### Results for crystals of four elements: band gap, mean nearest-neighbour distance and density

For 6 crystals of four elements, we calculated the band gap, mean nearest-neighbour distance and density with revPBE+U, using VASP. The results are collected in the table below. The mean atomic mass listed alongside is simply derived from each formula.

| crystal | band gap (eV) | mean nearest-neighbour distance (Å) | mean atomic mass (u) | density (g/cm³) |
|---|---|---|---|---|
| Ti2AlNi2P (R3m) | 0.0 | 2.374 | 45.18 | 5.18 |
| Ti2InNi2P (R3m) | 0.0 | 2.360 | 59.82 | 6.39 |
| Ti2GaNi2P (R3m) | 0.1 | 2.367 | 52.30 | 6.04 |
| MgMoPb2O6 (I4/m) | 1.8 | 2.111 | 63.06 | 7.89 |
| Sr2TiSnO6 (P4/mmm) | 2.5 | 2.181 | 43.78 | 5.40 |
| MgMoPb2O6 (C2/m) | 1.7 | 2.105 | 63.06 | 7.87 |

In the series Ti2AlNi2P 0.0 eV, Ti2GaNi2P 0.1 eV, Ti2InNi2P 0.0 eV, where only one element changes down its group, the band gap neither rises nor falls consistently. On the whole, the mean nearest-neighbour distance falls as the band gap rises.

The trend does not hold for Sr2TiSnO6 and MgMoPb2O6 (C2/m). Although the band gap of Sr2TiSnO6 is larger (2.5 eV versus 1.7 eV), its mean nearest-neighbour distance (2.181 Å) is larger than that of MgMoPb2O6 (C2/m) (2.105 Å). Splitting the table, we find a mean band gap of 2.0 eV for the 3 crystals that contain oxygen and of 0.0 eV for all others.